# Crystals of the CdI2 type: mean nearest-neighbour distance, lattice parameter c and degree of spin polarisation near the Fermi level

This page gathers mean nearest-neighbour distance, lattice parameter c and degree of spin polarisation near the Fermi level for 16 crystals of the CdI2 type. None of these numbers are measured. They come from PBE calculations run in VASP.

| crystal | mean nearest-neighbour distance (Å) | c (Å) | degree of spin polarisation (%) |
|---|---|---|---|
| Co2Pd | 2.49 | 6.3014 | 62.63 |
| FeCo2 | 2.48 | 6.1735 | 65.29 |
| Mg2Co | 2.65 | 6.8287 | 33.08 |
| Ni2Rh | 2.53 | 6.2303 | 50.14 |
| Ni2Pt | 2.52 | 6.2660 | 75.59 |
| NiIr2 | 2.60 | 6.4043 | 9.96 |
| Ni2Cu | 2.49 | 6.1783 | 69.73 |
| Co2Ag | 2.49 | 6.5335 | 54.15 |
| MnFe2 | 2.42 | 2.4220 | 51.83 |
| Al2Co | 2.46 | 6.1161 | 9.39 |
| Co2Cu | 2.45 | 6.2140 | 54.95 |
| Ni2Pd | 2.51 | 6.2580 | 77.17 |
| CoGe2 | 2.42 | 5.6091 | 20.55 |
| CoCu2 | 2.52 | 6.3396 | 55.70 |
| CoRu2 | 2.60 | 6.3703 | 4.64 |
| CoIr2 | 2.59 | 6.4316 | 17.58 |

Crystals with a larger mean nearest-neighbour distance tend to have a larger lattice parameter c as well, though not in every case. Not every pair follows this. For Ni2Rh the mean nearest-neighbour distance is 2.53 Å and the lattice parameter c is 6.2303 Å. For Co2Ag they are 2.49 Å and 6.5335 Å. So the larger mean nearest-neighbour distance here comes with the smaller lattice parameter c.